The 9 films with (010) faces that contain silicon in the following table are characterised by their density of states near the Fermi level and work function, each value being the result of a calculation with PBEsol in GPAW 26.7.0.

```
crystal	crystal structure	film	DOS within 0.2 eV of the Fermi level (states/eV per atom)	work function (eV)
Ni3Pt2Si5(010)	–	8 Å, Pt at the surface	0.2	5.04
Ni2Pd3PtSi3(010)	Amm2	10.6 Å	0.3	4.80
TiNiSi(010)	Pnma	5.4 Å	1.3	4.60
TiMoSi2(010)	P2_1/m	9.9 Å	0.7	4.56
NbW2SiGe5(010)	Cm	7.0 Å	0.7	4.36
NiPdSiGe(010)	Pmc2_1	11.8 Å	0.4	4.35
SrHfRu4Si4(010)	C2/m	6.2 Å	0.7	4.25
TiNbSi2(010)	Cmmm	4.5 Å	0.6	3.76
LuScPt3Si2(010)	–	9 Å, Lu at the surface	0.5	3.54
```

The largest work function in the table belongs to Ni3Pt2Si5(010) and the smallest to LuScPt3Si2(010), the two values being 5.04 eV and 3.54 eV. The work function and the density of states near the Fermi level of these crystals do not appear to be related in any clear way.

TiNiSi(010), with a work function of 4.60 eV, and TiMoSi2(010), with 4.56 eV, are hardly to be told apart by this measure, but their densities of states near the Fermi level, 1.3 states/eV per atom and 0.7 states/eV per atom, are clearly different. Grouping the crystals shows a mean work function of 4.70 eV for the 4 that contain nickel, set against 4.09 eV for all the others.